### A comparison of defect formation energy and density of states near the Fermi level in point defects in crystals that contain oxygen

This table reports calculated defect formation energy and density of states near the Fermi level for 16 point defects in crystals that contain oxygen. All values come from PBEsol calculations performed in the unnamed code.

```
crystal    crystal structure                                              defect  defect formation energy (eV)  DOS within 0.4 eV of the Fermi level (states/eV per atom)
Ag5Pb2O6               P-31m                    N interstitial, cell of 27 atoms                          2.68                                                       0.17
VMnO4                   Cmmm                        Mn vacancy, cell of 23 atoms                          4.70                                                       0.22
Cr2FeO4               spinel                   Li interstitial, cell of 29 atoms                         -0.18                                                       0.26
Ti2NbWO8                  Cm           O vacancy (site 8 of 8), cell of 35 atoms                          4.77                                                       0.26
Ba2Cu3O5                Cmmm           O vacancy (site 3 of 3), cell of 49 atoms                          2.34                                                       0.28
RuWO4                P-42_1m  O vacancy (next to 1 Ru and 2 W), cell of 23 atoms                          4.68                                                       0.28
Ba2TiNbO6             P4/mmm                 Ti-on-Ba antisite, cell of 30 atoms                          4.01                                                       0.31
Ba2MoO4               I4/mmm                        Mo vacancy, cell of 34 atoms                          1.42                                                       0.31
CrAg2O2                P-3m1                 Ag-on-Cr antisite, cell of 35 atoms                          5.21                                                       0.36
Ba2TiRuO6             P4/mmm          O vacancy (next to 2 Ru), cell of 29 atoms                          3.83                                                       0.37
TiVO4                P-42_1m                  V-on-Ti antisite, cell of 24 atoms                          1.94                                                       0.40
CaIrO3                  Cmcm                    B interstitial, cell of 31 atoms                         -0.77                                                       0.41
Ba6Bi3O2              I4/mmm                         O vacancy, cell of 32 atoms                          3.91                                                       0.45
NbVO4                 P2_1/c  O vacancy (next to 2 Nb and 1 V), cell of 35 atoms                          5.74                                                       0.45
NbV3O8                  Cmmm           O vacancy (site 2 of 3), cell of 23 atoms                          4.82                                                       0.48
La3AlO                 Pm-3m                        Al vacancy, cell of 39 atoms                          2.66                                                       0.75
```

Taken across the table, defect formation energy and density of states near the Fermi level vary without any evident pattern between them. With defect formation energy values of 2.68 eV and 2.66 eV, the N interstitial in Ag5Pb2O6 and the Al vacancy in La3AlO are almost indistinguishable in this respect, whereas their density of states near the Fermi level values, 0.17 states/eV per atom and 0.75 states/eV per atom, are clearly distinct. Among the crystals in the table, the O vacancy in NbVO4 has the highest defect formation energy, at 5.74 eV, and the B interstitial in CaIrO3 has the lowest defect formation energy, at -0.77 eV. The mean defect formation energy is 4.83 eV for the 4 entries that contain niobium and 2.70 eV for all other entries.

All defects are taken as neutral. Their energies are given for atoms exchanged with the pure elements.